## Calculated work function and density of states near the Fermi level of films that contain germanium

For 7 films that contain germanium, work function and density of states near the Fermi level were computed. The method was revPBE, and the program was VASP 6.6.1. The table shows the results. These calculations start from structures relaxed with another method, PBEsol.

<table>
<tr><th>crystal</th><th>crystal structure</th><th>film</th><th>work function (eV)</th><th>DOS within 0.2 eV of the Fermi level (states/eV per atom)</th></tr>
<tr><td>HfTiSi2Ge2(100)</td><td>C2</td><td>8.7 Å</td><td>3.97</td><td>0.48</td></tr>
<tr><td>WSiGe(100)</td><td>C2/m</td><td>8.3 Å</td><td>4.33</td><td>0.53</td></tr>
<tr><td>CoPtSiGe(001)</td><td>P2_1</td><td>5.5 Å</td><td>4.96</td><td>0.57</td></tr>
<tr><td>Ge2As3P5(11-20)</td><td>–</td><td>9 Å, Ge at the surface</td><td>4.65</td><td>0.54</td></tr>
<tr><td>Ti2SiGe(010)</td><td>P-6m2</td><td>7.0 Å</td><td>3.27</td><td>1.06</td></tr>
<tr><td>CoPdGe2(100)</td><td>Pmn2_1</td><td>10.2 Å</td><td>4.38</td><td>0.50</td></tr>
<tr><td>NiGe(001)</td><td>Pnma</td><td>11.5 Å</td><td>4.24</td><td>0.46</td></tr>
</table>

CoPtSiGe(001) has the largest work function in the table, 4.96 eV. The smallest work function belongs to Ti2SiGe(010), with 3.27 eV. In this table, the work function does not follow the density of states near the Fermi level in any clear way.